Quantum ESPRESSO 7.5 calculations at the AM05 level gave the maximum atomic spin moments of the 10 crystals that contain palladium listed here. Before these calculations, each structure was relaxed with PBEsol. Unlike the other columns, the mean atomic mass follows directly from the formula.

```
crystal      structure  max. spin moment of an atom (μB)  mean atomic mass (u)
FeNi4Pd          P-3m1                             2.587                  66.2
Fe3Ni7PdPt        Pmmm                             2.965                  73.3
NiPd              R-3m                             0.836                  82.6
FePd2Pt           Pmmm                             3.101                 115.9
Co2PdPt3Si3       Amm2                             1.077                  99.3
Co3PdPt3            R3                             1.960                 124.1
CoPd              R-3m                             1.931                  82.7
Co3Ni3Pd            R3                             1.798                  65.6
Ni2Pd        CdI2 type                             0.802                  74.6
Fe9CoPd2        P4/mmm                             2.851                  64.5
```

No clear trend links mean atomic mass and maximum atomic spin moment across these crystals. The maximum atomic spin moment averages 2.876 μB over the 4 crystals that contain iron and 1.401 μB over all others. FePd2Pt has the largest maximum atomic spin moment in the table (3.101 μB), and Ni2Pd has the smallest (0.802 μB).